Crystals that contain silicon, calculated mean nearest-neighbour distance, band gap and density

The table lists mean nearest-neighbour distance, band gap and density for 10 crystals that contain silicon. All values were calculated at the r2SCAN level with VASP 6.6.1.

| crystal | structure | mean nearest-neighbour distance (Å) | band gap (eV) | density (g/cm³) |
|---|---|---|---|---|
| Nb3Ir3Si2GeSn | Pm | 2.4952 | 0.00 | 10.56 |
| ZrV2W3Si3 | Amm2 | 2.5154 | 0.00 | 10.22 |
| Si4GeSn2C | Cm | 2.2064 | 0.00 | 4.33 |
| ZrTiSi2Ge2 | P2 | 2.6100 | 0.00 | 5.82 |
| ZrTi3Si2Ge2 | Pm | 2.5569 | 0.00 | 5.62 |
| Si7Sn | C2/m | 2.3752 | 0.42 | 3.02 |
| SiGe2 | Pmn2_1 | 2.4101 | 0.71 | 4.39 |
| SiSn3C4 | P-43m | 2.0220 | 1.94 | 6.21 |
| Si3Ge3N8 | P-6 | 1.7615 | 3.76 | 4.34 |
| ZrSiO4 | I-4m2 | 1.8280 | 3.77 | 4.45 |

The band gap and the mean nearest-neighbour distance tend to move in opposite directions. The tendency does not hold for SiGe2 compared with Si4GeSn2C. SiGe2 has the larger band gap, 0.71 eV against 0.00 eV. Its mean nearest-neighbour distance of 2.4101 Å is still larger than the 2.2064 Å of Si4GeSn2C.